### Results for crystals that contain antimony: band gaps

For 12 crystals that contain antimony, the band gaps were computed with GPAW using HSE06@PBE. The values are collected in the table below. The crystal structures had been relaxed beforehand with r2SCAN. The mean atomic mass is not a calculated result. It follows directly from the chemical formula.

\begin{tabular}{lrrr}
\hline
crystal & structure & mean atomic mass (u) & band gap (eV) \\
\hline
Al6Sb4AsP & Pm & 62.90 & 1.2 \\
RbK2SbCl6 & Fm-3m & 49.81 & 4.1 \\
CaMg2Sb2 & P-3m1 & 66.44 & 1.5 \\
AlGa2SbAs2 & Cm & 73.01 & 1.3 \\
Rb3Sb & Fm-3m & 94.54 & 1.1 \\
Al6Sb5As & Cm & 70.47 & 1.7 \\
Ba2Sb2O5 & P2\_1/c & 66.46 & 2.6 \\
Ga4In2Sb3AsP2 & P1 & 84.22 & 0.7 \\
YSbO4 & I4\_1/amd & 45.78 & 4.3 \\
Al3Ga3Sb4As2 & Cm & 77.25 & 1.0 \\
Al2InSb3 & P3m1 & 89.01 & 1.3 \\
Al4SbAs3 & P-43m & 56.81 & 1.3 \\
\hline
\end{tabular}

The largest band gap in the table, 4.3 eV, belongs to YSbO4, whereas Ga4In2Sb3AsP2 has the smallest, 0.7 eV. Broadly speaking, mean atomic mass and band gap move in opposite directions: the crystals whose mean atomic mass is higher mostly show a smaller band gap. Counter to this trend, the mean atomic mass of Al6Sb5As (70.47 u) is higher than that of Al6Sb4AsP (62.90 u), and yet the band gap of Al6Sb5As (1.7 eV) is larger than that of Al6Sb4AsP (1.2 eV). Splitting the table, one finds a mean band gap of 1.2 eV among the 6 crystals that contain arsenic and of 2.5 eV among the others. Some of the crystals considered here exist only on paper. The calculations say nothing about whether each can be made.